Gallium-doped crystals: substitution energy, change in volume per atom and distance to the site's neighbours

The table lists substitution energy, change in volume per atom and distance to the site's neighbours for 9 gallium-doped crystals, all calculated with PET-OMat-S+D3(BJ) in UPET.

| crystal | crystal structure | defect | substitution energy (eV) | change in volume (%) | mean distance to neighbours (Å) |
|---|---|---|---|---|---|
| In2Si2O7 | C2/m | Ga-doped, cell of 44 atoms | −0.11 | −1.9 | 2.037 |
| TiSn3Se5S3 | P3m1 | Ga-doped, cell of 36 atoms | 0.45 | −1.5 | 2.561 |
| GeSiC2 | P-6m2 | Ga-doped, cell of 36 atoms | 0.77 | −0.3 | 1.857 |
| AlIn5AsP5 | P3m1 | Ga-doped, cell of 48 atoms | 0.38 | 0.1 | 2.457 |
| BaSi2 | Pnma | Ga-doped, cell of 24 atoms | 0.32 | 0.6 | 2.582 |
| SiC | Imm2 | Ga-doped, −3% biaxial strain in the (110) plane, cell of 32 atoms | 2.67 | 0.8 | 1.967 |
| WMoSe2S2 | P-6m2 | Ga-doped, cell of 24 atoms | 3.56 | 0.8 | 2.584 |
| InCuSe2 | I-42d | Ga-doped, cell of 32 atoms | 0.63 | 2.4 | 2.494 |
| C | diamond | Ga-doped, cell of 54 atoms | 7.91 | 3.3 | 1.811 |

Looking down the change in volume per atom column, the values run from −1.9 % for Ga-doped In2Si2O7 to 3.3 % for Ga-doped C. On the whole, change in volume per atom and substitution energy rise together. Where the change in volume per atom is larger, the substitution energy is mostly higher too. Not every pair follows the tendency. The change in volume per atom of Ga-doped BaSi2 is larger than that of Ga-doped TiSn3Se5S3 (0.6 % versus −1.5 %), while its substitution energy of 0.32 eV is lower than the 0.45 eV of Ga-doped TiSn3Se5S3. Neutral defects throughout, and the energies assume atoms are exchanged with the pure elements.